# Computed density of states near the Fermi level and maximum atomic spin moment across films that contain manganese

Calculations with WC in FLEUR give the density of states near the Fermi level and maximum atomic spin moment of 14 films that contain manganese, collected in the table below. Structural relaxation was done beforehand, with PBEsol.

\begin{tabular}{lrrrr}
\hline
crystal & crystal structure & film & DOS within 0.2 eV of the Fermi level (states/eV per atom) & max. spin moment of an atom (μB) \\
\hline
MnBi(10-10) & NiAs type & 14.6 Å & 0.5 & 3.5 \\
MnCu2Sn(001) & Cmcm & 8.6 Å & 0.5 & 3.7 \\
MnAlCdCu(110) & P4mm & 8.0 Å & 0.6 & 3.3 \\
MnSe(10-10) & NiAs type & 13.1 Å & 0.6 & 3.8 \\
MnAl(101) & P4/mmm & 12.8 Å & 0.7 & 2.7 \\
Mn2AlCu(110) & Pmmm & 8.6 Å & 0.8 & 3.1 \\
MnNi2Sb(110) & Heusler & 4.2 Å & 0.8 & 3.7 \\
MnFeCo2(110) & – & 8 Å, Mn at the surface & 0.8 & 3.2 \\
Mn2AlAu(110) & Pmmm & 9.0 Å & 0.8 & 3.4 \\
Mn2Fe5Co3(110) & – & 10 Å, Mn at the surface & 0.9 & 2.8 \\
Mn2CoNi(110) & P4/mmm & 8.1 Å & 1.1 & 3.3 \\
MnFe2Ni3(001) & P2/m & 6.1 Å & 1.2 & 2.8 \\
MnFe2(001) & Fmmm & 11.9 Å & 1.2 & 2.2 \\
Mn3Ge(111) & Cu3Au type & 8.3 Å & 1.3 & 2.0 \\
\hline
\end{tabular}

- Looking at maximum atomic spin moment alone, MnSe(10-10) leads with 3.8 μB, and Mn3Ge(111) trails with 2.0 μB.
- As a rule, the maximum atomic spin moment falls as the density of states near the Fermi level rises in this table.
- Not every pair fits. With a density of states near the Fermi level of 1.1 states/eV per atom, Mn2CoNi(110) is ahead of MnAl(101) at 0.7 states/eV per atom, but its maximum atomic spin moment of 3.3 μB is larger than the 2.7 μB of MnAl(101).
- Among the 4 crystals that contain iron, the mean maximum atomic spin moment is 2.8 μB. For all the others it is 3.2 μB.